**Crystals of space group R-3 that contain oxygen: maximum atomic spin moment and volume per atom**

Below are the maximum atomic spin moment and volume per atom of 9 crystals of space group R-3 that contain oxygen. All values come from calculations with PBE+U in VASP 6.6.1.

| crystal | max. spin moment of an atom (μB) | volume per atom (Å³) |
|---|---|---|
| BaMn2Sb2O8 | 4.6 | 15.6 |
| AlFeO3 | 4.3 | 9.6 |
| NbMn6O12 | 4.0 | 10.8 |
| SrV3Mn4O12 | 4.0 | 10.9 |
| Li8MnO6 | 3.1 | 8.3 |
| Cr7HgO12 | 3.0 | 10.4 |
| BaNi2P2O8 | 1.8 | 12.3 |
| LiTi2Ni6O13 | 1.5 | 10.8 |
| KVBiO4 | 1.0 | 18.8 |

At 4.6 μB, the maximum atomic spin moment of BaMn2Sb2O8 is the largest in the set. That of KVBiO4, 1.0 μB, is the smallest. In this table, the maximum atomic spin moment and the volume per atom show no clear relation. Averaged over the 4 crystals that contain manganese, the maximum atomic spin moment comes to 3.9 μB. For the others the mean is 2.3 μB.